## Table of electron affinity, ionisation energy and band gap for films that contain arsenic

For 6 films that contain arsenic, the electron affinity, ionisation energy and band gap were computed with PBE+rVV10L, using VASP. The results are given in the table. The crystal structures had been relaxed with PBEsol before these calculations.

```
crystal          crystal structure    film  electron affinity (eV)  ionisation energy (eV)  band gap (eV)
RbYCdAs2(010)               Cmc2_1  22.5 Å                     3.2                   3.516            0.3
AlGa2SbAs2(100)               Imm2   8.3 Å                     4.1                   4.773            0.7
Ga3SbAs2(100)                 Imm2   8.3 Å                     4.0                   4.801            0.8
BeGeAs2(11-20)                 R3m   7.6 Å                     4.7                   4.965            0.2
AlGaInAs3(010)                Imm2   8.2 Å                     4.1                   5.021            1.0
AlGa2As3(010)                 Imm2   6.0 Å                     5.0                   5.210            0.2
```

The electron affinity and the ionisation energy tend to go together in this table: a larger electron affinity usually comes with a higher ionisation energy. AlGa2SbAs2(100) and Ga3SbAs2(100) go against this trend. AlGa2SbAs2(100) has the larger electron affinity of the two (4.1 eV against 4.0 eV), yet its ionisation energy (4.773 eV) is lower than that of Ga3SbAs2(100) (4.801 eV). Looking at the ionisation energy column, the largest value is 5.210 eV for AlGa2As3(010) and the smallest is 3.516 eV for RbYCdAs2(010). The 3 crystals that contain aluminium have a mean ionisation energy of 5.001 eV, compared with 4.427 eV for the others.